Debye temperature, Poisson's ratio and volume per atom of crystals of space group Pm-3n

The table lists the Debye temperature, Poisson's ratio and volume per atom of 17 crystals of space group Pm-3n, calculated with r2SCAN in the unnamed code. The mean atomic mass is determined by the formula and requires no calculation.

```
crystal  elastic Debye temperature (K)  mean atomic mass (u)  Poisson's ratio  volume per atom (Å³)
Mo3Si                           537.00                  79.0           0.2740                14.571
Nb3Si                           419.78                  76.7           0.3156                16.563
TiMo3                           380.80                  83.9           0.3560                15.849
Fe3As                           412.42                  60.6           0.2933                12.370
Nb3Sb                           388.45                 100.1           0.2942                18.406
AgMo3                           314.25                  98.9           0.3887                15.781
Cr3Si                           739.41                  46.0           0.2370                11.237
Mo3Ge                           483.70                  90.1           0.2819                15.021
V3Si                            387.36                  45.2           0.4039                12.789
V3Ni                            551.67                  52.9           0.2912                12.451
Nb3Bi                           324.91                 121.9           0.3125                19.187
AlW3                            419.52                 144.6           0.2569                15.358
Zr3Al                           352.80                  75.2           0.2839                21.294
Hf3Ge                           246.26                 152.0           0.3139                19.855
Ta3Si                           314.24                 142.7           0.3248                16.563
Nb3Ni                           411.27                  84.4           0.3078                16.289
Nb3Ir                           400.20                 117.7           0.2962                17.079
```

The Poisson's ratio is highest for V3Si, at 0.4039, and lowest for Cr3Si, at 0.2370. Where the Poisson's ratio is higher, the Debye temperature is mostly lower. Although Nb3Si has a higher Poisson's ratio than Zr3Al (0.3156 and 0.2839), its Debye temperature of 419.78 K is higher than the 352.80 K of Zr3Al. For V3Si 0.4039, Nb3Si 0.3156, Ta3Si 0.3248, which differ only in one element taken from successive periods of the same group, the Poisson's ratio varies without a steady trend.